### Maximum zone-centre phonon frequency without LO shift, minimum direct gap and mean nearest-neighbour distance of crystals of two elements: calculated values

For 10 crystals of two elements, the maximum zone-centre phonon frequency without LO shift, minimum direct gap and mean nearest-neighbour distance were calculated with Quantum ESPRESSO at the PBE+D3(BJ) level. The results are given in the table.

| crystal | max. phonon at Γ, no LO shift (cm⁻¹) | minimum direct gap (eV) | mean nearest-neighbour distance (Å) |
|---|---|---|---|
| AgI (rock salt) | 70.06 | 2.510 | 3.015 |
| Bi2Te3 (R-3m) | 141.36 | 0.239 | 3.103 |
| MgO (P6_3/mmc) | 547.43 | 3.426 | 2.014 |
| CdBr2 (P6_3mc) | 177.14 | 2.808 | 2.794 |
| HC (P-3m1) | 2976.42 | 3.770 | 1.113 |
| NaH (rock salt) | 563.83 | 4.767 | 2.362 |
| SiS2 (CdI2 type) | 571.09 | 1.972 | 2.304 |
| MgO (wurtzite) | 528.41 | 3.527 | 1.974 |
| CdS (zinc blende) | 233.92 | 1.080 | 2.538 |
| MgF2 (CdI2 type) | 400.06 | 6.785 | 2.020 |

The mean nearest-neighbour distance and the maximum zone-centre phonon frequency without LO shift are found to change in opposite directions in most cases. A departure from this tendency is seen for SiS2 and MgO (wurtzite). Although the mean nearest-neighbour distance of SiS2 (2.304 Å) is larger than that of MgO (wurtzite) (1.974 Å), its maximum zone-centre phonon frequency without LO shift is higher, at 571.09 cm⁻¹ against 528.41 cm⁻¹. The maximum zone-centre phonon frequency without LO shift ranges from 70.06 cm⁻¹ for AgI to 2976.42 cm⁻¹ for HC.